The table lists minimum direct gaps for 8 crystals of space group Pmm2, calculated with rSCAN in GPAW. Before these calculations, each structure was relaxed with PBE. The formula alone gives the mean atomic mass. It is not a calculated result.

| crystal | minimum direct gap (eV) | mean atomic mass (u) |
|---|---|---|
| GaInAsP | 0.48 | 72.61 |
| AlGaSbP | 0.65 | 62.36 |
| AlGaSbAs | 0.56 | 73.35 |
| Ba2ZrTiO6 | 3.16 | 50.97 |
| HgPbTeSe | 1.18 | 153.59 |
| LiTi2BiO6 | 3.50 | 40.76 |
| ZnHgTeSe | 0.15 | 118.14 |
| Ca2ZrTiO6 | 3.61 | 31.52 |

A higher mean atomic mass tends to go with a smaller minimum direct gap, with some exceptions. The trend does not hold for HgPbTeSe and GaInAsP. HgPbTeSe has the higher mean atomic mass, 153.59 u against 72.61 u, but its minimum direct gap is larger, 1.18 eV against 0.48 eV. At 3.61 eV, the minimum direct gap of Ca2ZrTiO6 is the largest minimum direct gap in the table. At 0.15 eV, that of ZnHgTeSe is the smallest minimum direct gap.